## A table of c-axis lattice thermal conductivity at 300 K, elastic constant C44 and elastic constant C11 for crystals of two elements

Here we look at 10 crystals of two elements. For each one, PET-OMat-S calculations in UPET gave the c-axis lattice thermal conductivity at 300 K, elastic constant C44 and elastic constant C11 shown in the table.

| crystal | c-axis lattice thermal conductivity at 300 K (W/(m K)) | C44 (GPa) | C11 (GPa) |
|---|---|---|---|
| ZnO (wurtzite) | 54.34 | 41.28 | 180.69 |
| Mg3Sb2 (P-3m1) | 1.19 | 13.94 | 68.42 |
| ZrO2 (P4_2/nmc) | 3.16 | 18.50 | 348.38 |
| BP (wurtzite) | 317.66 | 137.24 | 381.17 |
| Al2S3 (R-3c) | 11.37 | 44.35 | 172.61 |
| GaSb (wurtzite) | 17.51 | 23.81 | 82.78 |
| InSb (wurtzite) | 10.62 | 16.31 | 67.13 |
| SiC (P6_3mc) | 252.24 | 159.03 | 480.47 |
| La2O3 (P-3m1) | 2.63 | 54.99 | 196.74 |
| GeO2 (P3_221) | 10.70 | 34.72 | 60.93 |

Where the elastic constant C44 is higher, the c-axis lattice thermal conductivity at 300 K is usually higher too. One pair that goes against it is La2O3 (elastic constant C44 54.99 GPa, c-axis lattice thermal conductivity at 300 K 2.63 W/(m K)) and GaSb (elastic constant C44 23.81 GPa, c-axis lattice thermal conductivity at 300 K 17.51 W/(m K)). La2O3 has the higher elastic constant C44, yet its c-axis lattice thermal conductivity at 300 K is lower.